## Calculated volume per atom and density of crystals of space group P6/mmm that contain tellurium

We consider 6 crystals of space group P6/mmm that contain tellurium. Their volume per atom and density were calculated at the PBE level with VASP and are listed in the table.

| crystal | volume per atom (Å³) | density (g/cm³) |
|---|---|---|
| Be7Te | 21.59 | 1.83 |
| NbTe | 23.75 | 7.71 |
| MoTeS4 | 26.99 | 3.61 |
| Sn2As2Te | 29.05 | 5.89 |
| SrAl2Te3 | 30.87 | 4.70 |
| Ge2Te3O | 37.30 | 4.04 |

The largest volume per atom in the table belongs to Ge2Te3O (37.30 Å³), and the smallest to Be7Te (21.59 Å³). The data give no clear sign that the volume per atom depends on the density. Density follows directly from two quantities, the mean atomic mass and the volume per atom, as their ratio. If the mass is given in u and the volume in Å³, a factor of 1.6605 converts the result to g/cm³.